Calculations with the unnamed code at the PBEsol level have now been completed for 8 crystals of the Cu3Au type that contain ruthenium, and the table gives their Poisson's ratio, lattice parameter a and Young's modulus. Only the mean atomic mass does not come from the calculations, since it follows directly from the formula.

| crystal | Poisson's ratio | a (Å) | mean atomic mass (u) | Young's modulus (GPa) |
|---|---|---|---|---|
| Cu3Ru | 0.3780 | 3.63 | 73 | 148.6 |
| VRu3 | 0.2868 | 3.76 | 89 | 391.9 |
| CuRu3 | 0.3187 | 3.74 | 92 | 308.4 |
| Ru3Mo | 0.2693 | 3.81 | 100 | 452.3 |
| RhRu3 | 0.2289 | 3.77 | 102 | 540.6 |
| PdRu3 | 0.2582 | 3.79 | 102 | 448.4 |
| Rh3Ru | 0.2449 | 3.78 | 102 | 472.6 |
| AgRu3 | 0.3017 | 3.84 | 103 | 313.9 |

For Young's modulus, the range runs from 148.6 GPa for Cu3Ru up to 540.6 GPa for RhRu3. Where the Poisson's ratio is higher, the Young's modulus is usually lower. Against this trend, Ru3Mo has a higher Poisson's ratio than PdRu3 (0.2693 and 0.2582), but its Young's modulus of 452.3 GPa is higher than the 448.4 GPa of PdRu3.